# Results for point defects in crystals that contain oxygen: defect formation energy and outward shift of the neighbours

For this report I calculated the defect formation energy and outward shift of the neighbours of 11 point defects in crystals that contain oxygen with SevenNet-l3i5, using SevenNet, and the results are collected in the table.

```
crystal     crystal structure                                      defect  defect formation energy (eV)  mean outward shift of neighbours (Å)
YNbO4                    P2/c          Y-on-Nb antisite, cell of 24 atoms                          3.16                                  0.26
BiSbAs2O10                P-1         Sb-on-As antisite, cell of 28 atoms                          0.45                                  0.17
PtOsO4                   Cmmm                Pt vacancy, cell of 23 atoms                          1.14                                  0.14
GaIn3O6                    R3         In-on-Ga antisite, cell of 40 atoms                          0.70                                  0.12
In2CdO4                spinel                Cd vacancy, cell of 27 atoms                          5.14                                  0.09
ZnAlGaO4                  R3m         Ga-on-Al antisite, cell of 28 atoms                          2.44                                  0.06
Mg5ZnO6                  Cmmm   O vacancy (site 4 of 4), cell of 23 atoms                          5.45                                 -0.03
HfO2                 P4_2/nmc                 O vacancy, cell of 23 atoms                          6.52                                 -0.04
Hf3SnO8                  Immm   O vacancy (site 3 of 3), cell of 23 atoms                          5.00                                 -0.13
SiO2                     C2/c   O vacancy (site 5 of 5), cell of 23 atoms                          5.72                                 -0.28
Sc2GaInO6                  Cm  O vacancy (next to 2 Ga), cell of 29 atoms                          4.89                                 -0.42
```

At the top of the range for outward shift of the neighbours is the Y-on-Nb antisite in YNbO4 with 0.26 Å, and at the bottom is the O vacancy in Sc2GaInO6 with -0.42 Å. Crystals with a larger outward shift of the neighbours mostly have a lower defect formation energy, though this is a tendency and not a strict rule. An example that breaks the pattern is the Y-on-Nb antisite in YNbO4 compared with the In-on-Ga antisite in GaIn3O6. Its outward shift of the neighbours (0.26 Å) is larger than that of the In-on-Ga antisite in GaIn3O6 (0.12 Å), and still its defect formation energy (3.16 eV) is higher than the 0.70 eV of the In-on-Ga antisite in GaIn3O6.

I treated the defects as neutral, and the defect energies are given for exchange of atoms with the pure elements.